**A data brief on crystals of space group P4/mmm: bulk modulus and transverse speed of sound**

The table below gives the bulk modulus and transverse speed of sound of 9 crystals of space group P4/mmm, calculated with PET-OMAD-S in UPET. Unlike the other columns, the mean atomic mass is taken from the formula, not calculated.

| crystal | mean atomic mass (u) | bulk modulus (GPa) | transverse speed of sound (km/s) |
|---|---|---|---|
| LiCu | 35 | 57 | 1.81 |
| Al2Mo | 50 | 112 | 3.48 |
| Re3MoO12 | 53 | 239 | 4.41 |
| MnFe | 55 | 280 | 4.12 |
| YScCu2 | 65 | 81 | 2.49 |
| Ge4Se3S | 70 | 64 | 2.38 |
| RbZn4As3 | 71 | 36 | 1.80 |
| W2SiC | 102 | 261 | 2.12 |
| LaSnPb2 | 168 | 48 | 1.07 |

As a rule, the transverse speed of sound is higher where the bulk modulus is higher, though the trend is not strict. For W2SiC and Al2Mo, the relation is reversed. The bulk modulus of W2SiC is higher (261 GPa against 112 GPa), but its transverse speed of sound is lower (2.12 km/s against 3.48 km/s).